The maximum gap near the Fermi level and maximum atomic spin moment of 13 copper-doped crystals are given in the table. All of them were obtained from calculations with HSE06 in VASP. The structures were not relaxed with the same method. That step had been done with r2SCAN beforehand.

```json
[
  {"crystal": "ZnHgTeSe", "crystal structure": "R3m", "defect": "Cu-doped, cell of 28 atoms", "max. gap near the Fermi level (eV)": 0.35, "max. spin moment of an atom (μB)": 0.137},
  {"crystal": "CdS", "crystal structure": "wurtzite", "defect": "Cu-doped, cell of 36 atoms", "max. gap near the Fermi level (eV)": 1.19, "max. spin moment of an atom (μB)": 0.499},
  {"crystal": "CdSe", "crystal structure": "wurtzite", "defect": "Cu-doped, cell of 36 atoms", "max. gap near the Fermi level (eV)": 1.22, "max. spin moment of an atom (μB)": 0.258},
  {"crystal": "Mg2InSbN4", "crystal structure": "Pmn2_1", "defect": "Cu-doped, cell of 32 atoms", "max. gap near the Fermi level (eV)": 1.94, "max. spin moment of an atom (μB)": 0.679},
  {"crystal": "ZnAg2SiO4", "crystal structure": "Pc", "defect": "Cu-doped, cell of 32 atoms", "max. gap near the Fermi level (eV)": 2.11, "max. spin moment of an atom (μB)": 0.767},
  {"crystal": "ZnAg2SiS4", "crystal structure": "Pc", "defect": "Cu-doped, cell of 32 atoms", "max. gap near the Fermi level (eV)": 2.19, "max. spin moment of an atom (μB)": 0.411},
  {"crystal": "ZnO", "crystal structure": "rock salt", "defect": "Cu-doped, cell of 32 atoms", "max. gap near the Fermi level (eV)": 2.40, "max. spin moment of an atom (μB)": 0.728},
  {"crystal": "LaAlO3", "crystal structure": "R-3c", "defect": "Cu-doped, cell of 70 atoms", "max. gap near the Fermi level (eV)": 2.71, "max. spin moment of an atom (μB)": 1.050},
  {"crystal": "ZnAl2O4", "crystal structure": "spinel", "defect": "Cu-doped, cell of 56 atoms", "max. gap near the Fermi level (eV)": 3.01, "max. spin moment of an atom (μB)": 0.804},
  {"crystal": "MgO", "crystal structure": "rock salt", "defect": "Cu-doped, cell of 32 atoms", "max. gap near the Fermi level (eV)": 3.28, "max. spin moment of an atom (μB)": 0.708},
  {"crystal": "Mg2ZnO3", "crystal structure": "P-6m2", "defect": "Cu-doped, cell of 36 atoms", "max. gap near the Fermi level (eV)": 3.33, "max. spin moment of an atom (μB)": 0.726},
  {"crystal": "Cd2HgF6", "crystal structure": "P-3m1", "defect": "Cu-doped, cell of 36 atoms", "max. gap near the Fermi level (eV)": 3.75, "max. spin moment of an atom (μB)": 0.848},
  {"crystal": "HfSiO4", "crystal structure": "I4_1/amd", "defect": "Cu-doped, cell of 48 atoms", "max. gap near the Fermi level (eV)": 4.58, "max. spin moment of an atom (μB)": 1.039}
]
```

The maximum gap near the Fermi level ranges from 0.35 eV for Cu-doped ZnHgTeSe up to 4.58 eV for Cu-doped HfSiO4. The maximum atomic spin moment and the maximum gap near the Fermi level mostly move together in this table, with a larger maximum atomic spin moment usually meaning a larger maximum gap near the Fermi level. Compare Cu-doped ZnAg2SiO4 with Cu-doped MgO: the maximum atomic spin moment is 0.767 μB for Cu-doped ZnAg2SiO4 and 0.708 μB for Cu-doped MgO, so Cu-doped ZnAg2SiO4 has the larger maximum atomic spin moment. Even so, its maximum gap near the Fermi level of 2.11 eV is smaller than the 3.28 eV of Cu-doped MgO. Averaged over the 7 crystals that contain oxygen, the maximum gap near the Fermi level is 3.06 eV. For the remaining crystals the mean is 1.77 eV. A similar maximum atomic spin moment does not guarantee a similar maximum gap near the Fermi level. Cu-doped LaAlO3 and Cu-doped HfSiO4 sit at 1.050 μB and 1.039 μB, yet their maximum gap near the Fermi level values are 2.71 eV and 4.58 eV.